Here are 9 crystals that contain zirconium, and for each one we've got the effective hole mass, minimum direct gap and effective electron mass, computed with mBJ using VASP 6.6.1. The atomic positions and cells were relaxed with PBEsol first.

| crystal | hole mass (mₑ) | minimum direct gap (eV) | electron mass (mₑ) |
|---|---|---|---|
| ZrSiO4 (Cmmm) | 2.0 | 2.7 | 0.7 |
| Zr2NiPtSn2 (R3m) | 0.6 | 1.1 | 0.9 |
| ZrSi2SnO8 (I-4m2) | 2.8 | 4.5 | 0.5 |
| CaZrAl2O6 (P4/mmm) | 0.9 | 3.3 | 0.8 |
| Ba2ZrSnO6 (P4/mmm) | 1.8 | 3.8 | 0.3 |
| Zr2HfSiO8 (P-4m2) | 1.6 | 3.2 | 0.5 |
| Zr4Zn3SnO12 (Im-3) | 3.5 | 3.9 | 1.0 |
| ZrSiC2 (R3m) | 0.7 | 1.5 | 0.5 |
| ZrSiC2 (P6_3mc) | 0.3 | 1.2 | 0.3 |

The largest minimum direct gap in the table belongs to ZrSi2SnO8, at 4.5 eV, and the smallest to Zr2NiPtSn2, at 1.1 eV. In most cases, a crystal with a larger minimum direct gap also has a larger effective hole mass. One exception is CaZrAl2O6 against ZrSiO4: CaZrAl2O6 has the larger minimum direct gap (3.3 eV versus 2.7 eV), but its effective hole mass is smaller, 0.9 mₑ versus 2.0 mₑ.